# Calculated refractive index, static permittivity and density for crystals of four elements

The table below lists the refractive index, static permittivity and density of 9 crystals of four elements, all calculated with PBEsol in the unnamed plane-wave code.

| crystal | structure | long-wavelength refractive index | static relative permittivity | density (g/cm³) |
|---|---|---|---|---|
| YSc2Ga2N5 | R-3m | 3.070 | 48.22 | 5.8 |
| Al2GaCu3S6 | C2/m | 2.776 | 11.22 | 3.8 |
| YAuSO | R3m | 2.542 | 11.22 | 6.9 |
| Al2GaB3N6 | P3m1 | 2.255 | 10.18 | 4.0 |
| Li2CdGeS4 | Pmn2_1 | 2.253 | 7.88 | 3.2 |
| Na2GaInS4 | I-4 | 2.166 | 8.26 | 3.1 |
| NaLi3PbO4 | P-1 | 2.047 | 15.06 | 5.2 |
| Y2CN2O2 | P-3m1 | 2.030 | 11.41 | 4.3 |
| CuBC4N4 | P-43m | 1.807 | 3.41 | 1.9 |

YAuSO has the highest density in the table at 6.9 g/cm³, and CuBC4N4 the lowest at 1.9 g/cm³. There is a rough trend. A higher density usually comes with a higher static permittivity.

This does not hold for YAuSO and NaLi3PbO4, though: the density of YAuSO is higher (6.9 g/cm³ compared with 5.2 g/cm³), yet its static permittivity is lower than that of NaLi3PbO4 (11.22 compared with 15.06). Averaged over the 3 crystals that contain yttrium, the density is 5.7 g/cm³. For the rest it is 3.5 g/cm³.

Keep in mind that some of these crystals exist only on paper. Calculations of this kind don't show which ones can be made.